## Surface energy and mean nearest-neighbour distance for a set of films with (001) faces

Below are 10 films with (001) faces with their surface energy and mean nearest-neighbour distance. I computed every value in the unnamed plane-wave code at the PBEsol level.

```
crystal        crystal structure    film  surface energy (J/m²)  mean nearest-neighbour distance (Å)
NbNiO4(001)                 P2/c   5.0 Å                   1.03                               1.8454
Ti2CN(001)                  Pmmn   6.0 Å                   4.06                               2.0087
CoNiSiGe(001)               P2_1   4.5 Å                   1.39                               2.3192
PtSi(001)                   Pnma  11.8 Å                   1.71                               2.4033
TiSi(001)                   Pnma  12.4 Å                   2.72                               2.4507
ZrVP(001)                   Pnma  15.6 Å                   2.52                               2.4863
TaSi2(001)                I4/mmm   4.1 Å                   2.26                               2.5066
NiPt3(001)                  C2/c   8.9 Å                   1.87                               2.6342
LiBr(001)              rock salt  16.2 Å                   0.15                               2.6453
Nb2W(001)                 I4/mmm   9.7 Å                   2.84                               2.7310
```

Knowing the mean nearest-neighbour distance of a crystal in this table tells little about its surface energy. NiPt3(001) and LiBr(001) show how far apart the surface energy can be at nearly equal mean nearest-neighbour distance: 2.6342 Å and 2.6453 Å for the mean nearest-neighbour distance, 1.87 J/m² and 0.15 J/m² for the surface energy. I find the largest mean nearest-neighbour distance for Nb2W(001) (2.7310 Å) and the smallest mean nearest-neighbour distance for NbNiO4(001) (1.8454 Å).